**Crystals with the bcc structure compared by lattice parameter a and Fermi velocity**

Here are 10 crystals with the bcc structure, with their lattice parameter a and Fermi velocity as calculated with PBEsol using CP2K.

| crystal | a (Å) | mean Fermi velocity (×10⁵ m/s) |
|---|---|---|
| Ca | 4.422 | 3.65 |
| Ru | 3.022 | 3.73 |
| V | 2.964 | 4.12 |
| Zr | 3.540 | 4.36 |
| Pd | 3.097 | 4.86 |
| Cr | 2.813 | 5.30 |
| Pt | 3.124 | 6.82 |
| Tl | 3.859 | 12.89 |
| Ag | 3.231 | 13.79 |
| Bi | 3.977 | 14.09 |

Bi tops the list for Fermi velocity with 14.09 ×10⁵ m/s, while Ca comes last with 3.65 ×10⁵ m/s. Set side by side, the lattice parameters a and Fermi velocities in the table do not follow each other in any obvious way.